Surface energy and mean nearest-neighbour distance of films that contain silicon

The table lists the surface energy and mean nearest-neighbour distance of 12 films that contain silicon, calculated with r2SCAN in the unnamed plane-wave code.

\begin{tabular}{lrrrr}
\hline
crystal & crystal structure & film & surface energy (J/m²) & mean nearest-neighbour distance (Å) \\
\hline
HfTiMo2Si4(100) & C2/m & 6.3 Å & 2.27 & 2.4427 \\
SiO2(10-10) & P3\_121 & 10.0 Å & 2.19 & 1.5900 \\
Sc2Pt3Si2(010) & Pbam & 13.0 Å & 1.95 & 2.5332 \\
PtSi(001) & Pnma & 8.9 Å & 1.61 & 2.3941 \\
HfSiO4(010) & Cmmm & 13.0 Å & 1.38 & 1.8383 \\
SnGeSiC(11-20) & R3m & 5.7 Å & 1.31 & 2.0458 \\
ThSiO4(110) & I4\_1/amd & 7.6 Å & 1.26 & 1.7540 \\
Si2Ge3C(100) & Imm2 & 7.3 Å & 1.24 & 2.0372 \\
Si3C(11-20) & R3m & 8.2 Å & 1.03 & 1.9886 \\
Mg4SiGe(101) & P4/mmm & 3.6 Å & 0.70 & 2.7003 \\
IrRuSi2(110) & P4/mmm & 10.5 Å & 0.55 & 2.4567 \\
SnSiO4(100) & I-4 & 7.9 Å & 0.45 & 1.6716 \\
\hline
\end{tabular}

Across these crystals, mean nearest-neighbour distance and surface energy do not follow each other in any clear way. Of all entries, HfTiMo2Si4(100) has the highest surface energy (2.27 J/m²) and SnSiO4(100) the lowest surface energy (0.45 J/m²). Compare HfTiMo2Si4(100) and IrRuSi2(110): nearly equal mean nearest-neighbour distance (2.4427 Å, 2.4567 Å), clearly different surface energy (2.27 J/m², 0.55 J/m²).